Calculations with BLYP in VASP 6.6.1 provided the volume per atom and density of 8 crystals of space group P6/mmm, which are listed in the table below. Unlike the other columns, the mean atomic mass is obtained from the formula rather than from the calculations.

| crystal | volume per atom (Å³) | mean atomic mass (u) | density (g/cm³) |
|---|---|---|---|
| HfB2 | 10.2 | 66.7 | 10.82 |
| Mn | 11.2 | 54.9 | 8.15 |
| Ni | 11.6 | 58.7 | 8.38 |
| Ta | 19.4 | 180.9 | 15.52 |
| Li | 19.8 | 6.9 | 0.58 |
| Ga | 22.1 | 69.7 | 5.24 |
| Y | 33.4 | 88.9 | 4.42 |
| Ca | 43.2 | 40.1 | 1.54 |

With 43.2 Å³, the volume per atom of Ca is the largest in the table. That of HfB2, 10.2 Å³, is the smallest. The table shows a tendency for the volume per atom to be smaller in crystals whose density is higher.

The trend does not hold for Ta and Mn. Although the density of Ta is higher, at 15.52 g/cm³ compared with 8.15 g/cm³, its volume per atom is larger: 19.4 Å³ against 11.2 Å³. The greater density of Ta relative to Mn comes from the mean atomic mass alone: 180.9 u for Ta and 54.9 u for Mn. This outweighs the larger volume per atom of Ta.